Median optical transition energy and onset of strong absorption across crystals that contain germanium

The table below collects the median optical transition energy and onset of strong absorption for 11 crystals that contain germanium, computed with r2SCAN+rVV10 (shifted to the HSE06 gap) in VASP 6.6.1. One column doesn't come from the calculations at all. The mean atomic mass follows directly from each formula.

```
crystal      structure  median optical transition energy (eV)  mean atomic mass (u)  onset of absorption above 10 per μm (eV)
Mg2ZnGe3O6          Pm                                  7.191                    36                                       2.8
Ge3SnO6             R3                                  8.559                    43                                       4.3
PdGeO3            C2/m                                  8.481                    45                                       4.4
Sc2Ge2O5         P-3m1                                  5.858                    35                                       1.7
GeH4        P2_12_12_1                                  9.602                    15                                       7.6
Ge2O3              R-3                                  9.068                    39                                       4.6
GeSnO3             R-3                                  8.181                    48                                       4.0
In2Ge2O5         P-3m1                                  5.348                    51                                       2.3
PdGeS3            C2/m                                  5.862                    55                                       2.9
PdGeTe3           C2/m                                  2.893                   112                                       1.6
GeSn3O6             R3                                  7.698                    52                                       3.9
```

On the whole, median optical transition energy and onset of strong absorption go up together, in the sense that crystals whose median optical transition energy is higher mostly have a higher onset of strong absorption. One exception is Mg2ZnGe3O6 against PdGeS3: Mg2ZnGe3O6 has the higher median optical transition energy (7.191 eV against 5.862 eV), yet its onset of strong absorption is lower, 2.8 eV against 2.9 eV. Split the table into the 3 crystals that contain palladium and the others, and the mean median optical transition energy is 5.745 eV for the first group and 7.688 eV for the second.